Using PBEsol in VASP, the birefringence and bulk modulus were calculated for 7 crystals of space group R3 that contain oxygen, and these values make up the table below.

| crystal | birefringence, extraordinary less ordinary index | bulk modulus (GPa) |
|---|---|---|
| LuYAl2O6 | -0.077 | 185.4 |
| ZrTiCd2O6 | -0.078 | 146.8 |
| MgZnSi2O6 | 0.000 | 201.7 |
| Lu2InSbO6 | -0.086 | 135.9 |
| MgZnSn2O6 | -0.079 | 156.9 |
| MgZnGe2O6 | -0.064 | 179.3 |
| LaSc2AlO6 | -0.129 | 175.6 |

In most cases, the crystals with a higher birefringence are also the ones whose bulk modulus is higher, so the two properties tend to rise together. One exception can be seen when comparing ZrTiCd2O6 with LaSc2AlO6. Although ZrTiCd2O6 has the higher birefringence (-0.078 against -0.129), its bulk modulus of 146.8 GPa is lower than that of LaSc2AlO6, which is 175.6 GPa.